### Crystals that contain cadmium: lattice thermal conductivity at 300 K and mean nearest-neighbour distance

The table lists the lattice thermal conductivity at 300 K and mean nearest-neighbour distance of 9 crystals that contain cadmium, calculated with PET-MAD-S 1.6+D3(BJ) in UPET 0.3.1.

```
crystal,lattice thermal conductivity at 300 K (W/(m K)),mean nearest-neighbour distance (Å)
CdS (wurtzite),11.24,2.528
Zn2CdSe3 (Imm2),8.04,2.470
Ga2CdS4 (I-4),7.26,2.316
Cd3Te2Se (I-4m2),3.63,2.742
ZnCd4Te3Se2 (R3m),3.18,2.654
CdCl2 (R-3m),2.64,2.639
Zn2CdHgTe4 (R3m),2.04,2.695
Cd3Hg2Te5 (R3m),1.22,2.821
CdI2 (R-3m),1.19,2.992
```

As a tendency, the mean nearest-neighbour distance is smaller where the lattice thermal conductivity at 300 K is higher. CdS breaks this tendency: its lattice thermal conductivity at 300 K is higher than that of Ga2CdS4 (11.24 W/(m K) against 7.26 W/(m K)), yet its mean nearest-neighbour distance is larger (2.528 Å against 2.316 Å). CdI2 has the largest mean nearest-neighbour distance in the table, 2.992 Å. Ga2CdS4 has the smallest mean nearest-neighbour distance, 2.316 Å.